Calculated mean nearest-neighbour distance and formation energy, crystals that contain copper

The following table holds mean nearest-neighbour distance and formation energy of 11 crystals that contain copper, as computed with PBEsol in VASP 6.6.1. The column of mean atomic mass comes from the chemical formula alone.

| crystal | mean atomic mass (u) | mean nearest-neighbour distance (Å) | formation energy (eV/atom) |
|---|---|---|---|
| MgCd2CuO4 (R3m) | 47.08 | 2.016 | -1.224 |
| Cu4AgPt (Pm) | 92.86 | 2.544 | -0.033 |
| Ni6CuAu5 (Pmm2) | 116.71 | 2.472 | 0.248 |
| Y6Fe3Cu (P-3) | 76.45 | 2.730 | 0.098 |
| Co5CuS8 (F-43m) | 43.91 | 2.169 | -0.545 |
| Cu6SeO5 (Cm) | 45.02 | 1.868 | -0.327 |
| Zr3Cu4Pd (Im-3m) | 79.28 | 2.738 | -0.102 |
| MgCu2O3 (Pmmn) | 33.23 | 1.925 | -1.319 |
| CuAuRe2O8 (I-4) | 63.41 | 1.840 | -1.032 |
| NiCu3 (C2/m) | 62.33 | 2.487 | 0.007 |
| InCu2 (P6_3/mmc) | 80.64 | 2.569 | 0.068 |

We see a general tendency for a higher mean atomic mass to go with a higher formation energy. Cu4AgPt and Y6Fe3Cu do not fit the tendency. With the higher mean atomic mass (92.86 u against 76.45 u), Cu4AgPt still has the lower formation energy (-0.033 eV/atom against 0.098 eV/atom).

CuAuRe2O8 and NiCu3 have nearly the same mean atomic mass (63.41 u and 62.33 u), but their formation energy differs clearly: -1.032 eV/atom against 0.007 eV/atom. Ni6CuAu5 has the highest formation energy in the table, at 0.248 eV/atom, and MgCu2O3 the lowest, at -1.319 eV/atom. For the 4 entries that contain oxygen, the mean formation energy comes to -0.976 eV/atom. The other entries give -0.037 eV/atom.